Here are calculated maximum shift of a host atom, gap between filled and empty levels and outward shift of the neighbours for 14 point defects in crystals that contain oxygen. The calculations were done with PBE in VASP.

\begin{tabular}{lrrrrr}
\hline
crystal & crystal structure & defect & max. shift of a host atom (Å) & gap between filled and empty levels (eV) & mean outward shift of neighbours (Å) \\
\hline
Ta3VO10 & Amm2 & O vacancy (site 5 of 6), cell of 27 atoms & 0.5 & 0.000 & 0.485 \\
BaZrO3 & cubic perovskite & Ba-on-Zr antisite, cell of 40 atoms & 0.5 & 0.000 & 0.190 \\
CrFeO3 & R-3 & Cr vacancy, cell of 39 atoms & 0.3 & 0.000 & 0.187 \\
Li2GeTeO6 & R3 & Te-on-Li antisite (3-fold site), cell of 40 atoms & 0.3 & 0.000 & 0.184 \\
Al3GaO6 & R3 & Ga vacancy, cell of 39 atoms & 0.2 & 0.000 & 0.133 \\
MgO & rock salt & Mg vacancy, cell of 31 atoms & 0.1 & 0.000 & 0.102 \\
SrHfMoO6 & F-43m & Sr vacancy, cell of 35 atoms & 0.1 & 0.000 & 0.091 \\
Mg2ZnO3 & P-3m1 & Zn vacancy, cell of 23 atoms & 0.1 & 0.000 & 0.088 \\
GeSnO4 & Pnc2 & Sn vacancy, cell of 23 atoms & 0.2 & 0.000 & 0.029 \\
KTaO3 & cubic perovskite & K vacancy, cell of 39 atoms & 0.0 & 0.000 & 0.024 \\
MgZn2O3 & P3m1 & Zn-on-Mg antisite (site 2 of 2), cell of 36 atoms & 0.0 & 1.120 & 0.023 \\
Li3PO4 & Pmn2\_1 & O vacancy (site 1 of 3), cell of 31 atoms & 0.2 & 4.569 & -0.151 \\
NiCO3 & R-3c & O vacancy, cell of 29 atoms & 0.2 & 0.933 & -0.152 \\
ZrHfSi2O8 & I-4m2 & O vacancy (site 2 of 2), cell of 35 atoms & 0.2 & 2.869 & -0.210 \\
\hline
\end{tabular}

Sorting by gap between filled and empty levels puts the crystals roughly, but not exactly, in order of falling outward shift of the neighbours. The Zn-on-Mg antisite in MgZn2O3 does not fit the trend. Compared with the O vacancy in NiCO3, its gap between filled and empty levels is larger (1.120 eV against 0.933 eV), while its outward shift of the neighbours is larger (0.023 Å against -0.152 Å). Outward shift of the neighbours ranges from -0.210 Å for the O vacancy in ZrHfSi2O8 up to 0.485 Å for the O vacancy in Ta3VO10.